## Films with (11-20) faces: ionisation energy, minimum direct gap and electron affinity

For 9 films with (11-20) faces, the table gives the ionisation energy, minimum direct gap and electron affinity that GPAW yields at the HSE06@PBE level. The crystal structures stem from an earlier PBEsol relaxation.

```
crystal,crystal structure,film,ionisation energy (eV),minimum direct gap (eV),electron affinity (eV)
CsBiF6(11-20),R-3,4.0 Å,11.280,5.72,5.600
LiAlO2(11-20),R-3m,4.2 Å,6.541,4.15,2.388
GaAlP2(11-20),P3m1,5.8 Å,6.175,2.20,4.336
Al3SbAs2(11-20),P3m1,8.3 Å,5.445,1.78,3.985
ZnSiCS(11-20),–,"8 Å, S at the surface",5.366,1.85,3.739
Tl3AsSe3(11-20),R3m,14.7 Å,4.954,1.33,3.620
GaSb(11-20),wurtzite,10.8 Å,4.949,1.57,3.647
GeSnTeS(11-20),R3m,8.2 Å,4.872,1.20,3.775
SrZnCdAs2(11-20),P3m1,4.3 Å,4.699,1.67,3.032
```

The minimum direct gap reaches its maximum for CsBiF6(11-20) (5.72 eV) and its minimum for GeSnTeS(11-20) (1.20 eV). Where the minimum direct gap is larger, the ionisation energy is usually higher too. One exception involves SrZnCdAs2(11-20) and Tl3AsSe3(11-20). The minimum direct gap of SrZnCdAs2(11-20) is larger (1.67 eV against 1.33 eV), but its ionisation energy is lower (4.699 eV against 4.954 eV).